Using VASP with PBEsol, the density and volume per atom were calculated for 16 crystals of four elements, and the table below presents them side by side. Mean atomic mass is included for comparison, but it comes from the formula and not from the calculations.

| crystal | structure | density (g/cm³) | volume per atom (Å³) | mean atomic mass (u) |
|---|---|---|---|---|
| Cd2Hg3Te4Se | C2 | 7.080 | 33.212 | 141.60 |
| SrCaSn2Se6 | Fm-3m | 4.870 | 28.606 | 83.89 |
| Al3GaSb2As2 | R3m | 4.338 | 26.032 | 68.00 |
| Sr6SiGeO2 | Imm2 | 4.363 | 25.062 | 65.84 |
| SrLi2Nb2Se7 | I4/mmm | 5.183 | 22.429 | 70.01 |
| AlGaTlP3 | P3m1 | 4.878 | 22.355 | 65.67 |
| Mg6SnTe3S4 | Immm | 4.170 | 22.063 | 55.40 |
| In5AsP2N2 | I-4m2 | 5.719 | 21.457 | 73.90 |
| Ag2H2SO | Pm | 5.320 | 13.828 | 44.30 |
| ZnCdW4O10 | Amm2 | 8.114 | 13.726 | 67.07 |
| Al2GaIn2N5 | Imm2 | 5.639 | 12.467 | 42.34 |
| LiMnPO4 | I-4 | 3.000 | 12.404 | 22.41 |
| BaSrRu2O6 | Pmma | 7.080 | 12.269 | 52.31 |
| Sc3In3WO12 | R3 | 6.332 | 11.803 | 45.01 |
| ZrTaNb4N6 | C2/m | 9.396 | 10.719 | 60.65 |
| V2GaInO8 | P-1 | 5.516 | 10.397 | 34.53 |

A general trend links the two properties, in that a higher mean atomic mass usually comes with a larger volume per atom. Compare In5AsP2N2 with Sr6SiGeO2: In5AsP2N2 has the higher mean atomic mass, 73.90 u against 65.84 u, while its volume per atom of 21.457 Å³ is smaller than the 25.062 Å³ of Sr6SiGeO2. If we separate out the 3 crystals that contain selenium, their mean volume per atom is 28.082 Å³, while the others average 16.506 Å³.